Calculated gap between filled and empty levels and maximum atomic spin moment of point defects in crystals that contain oxygen

The gap between filled and empty levels and maximum atomic spin moment of the 8 point defects in crystals that contain oxygen in the following table are calculated values, obtained with PBE0 as implemented in the unnamed plane-wave code. The geometries were taken from an earlier relaxation with PBE.

```
crystal        crystal structure                                      defect  gap between filled and empty levels (eV)  max. spin moment of an atom (μB)
Zr3HfO8                     Pmm2                  Ta-doped, cell of 24 atoms                                     1.859                               0.4
NaLiNbSbO6                    R3                  Mo-doped, cell of 40 atoms                                     2.332                               0.4
YTaO4                       P2/c                                     12.5% N                                     3.030                               0.6
ScTaO4                      C2/c                  Ti-doped, cell of 24 atoms                                     3.492                               0.7
Zr2HfTiSi4O16                 C2  Si vacancy (site 1 of 3), cell of 23 atoms                                     3.167                               0.8
ZrHfSi2O8                  I-4m2  Si vacancy (site 1 of 2), cell of 35 atoms                                     0.542                               0.9
Ba2TiSnO6                  Fm-3m                  Fe-doped, cell of 40 atoms                                     0.000                               3.7
HfZnFe2O6                     R3                   N-doped, cell of 40 atoms                                     2.573                               4.0
```

Across these entries, the maximum atomic spin moment does not follow the gap between filled and empty levels in any recognizable way.